This table holds 11 crystals of space group I-4. For each one it gives the volume per atom and formation energy, as calculated with MACE-MPA-0+D3(BJ) in MACE.

| crystal | volume per atom (Å³) | formation energy (eV/atom) |
|---|---|---|
| RbLaAu4O8 | 14.7 | -1.109 |
| BaSrZrHfO6 | 14.4 | -3.546 |
| SiGePb2O8 | 11.2 | -1.666 |
| NaLaZrHfO6 | 13.5 | -3.421 |
| LiIn2AuSe4 | 26.3 | -0.575 |
| MgCdGe2P4 | 21.9 | -0.184 |
| Be2SiGeP4 | 16.6 | -0.329 |
| GaInCu2S4 | 19.7 | -0.599 |
| BaZrHfPbO6 | 14.5 | -3.129 |
| ZnCu2GeTe4 | 27.0 | -0.105 |
| Ga2CuAgSe4 | 23.2 | -0.444 |

Of all crystals here, ZnCu2GeTe4 has the largest volume per atom. Its value is 27.0 Å³. The smallest volume per atom belongs to SiGePb2O8, with 11.2 Å³. The table shows a trend. When the volume per atom is larger, the formation energy is mostly higher too.

Among the departures from this tendency is BaSrZrHfO6. Its volume per atom of 14.4 Å³ exceeds the 11.2 Å³ of SiGePb2O8, whereas its formation energy (-3.546 eV/atom) is lower than the -1.666 eV/atom found for SiGePb2O8. The same happens with LiIn2AuSe4 and MgCdGe2P4. Here LiIn2AuSe4 has the larger volume per atom (26.3 Å³, while MgCdGe2P4 has 21.9 Å³). Still, LiIn2AuSe4 has the lower formation energy: -0.575 eV/atom against -0.184 eV/atom. Of the crystals here, 5 contain oxygen. For them the mean volume per atom is 13.7 Å³, against 22.4 Å³ for the others.

The calculations say nothing about whether each crystal can be made. Some of them exist only on paper.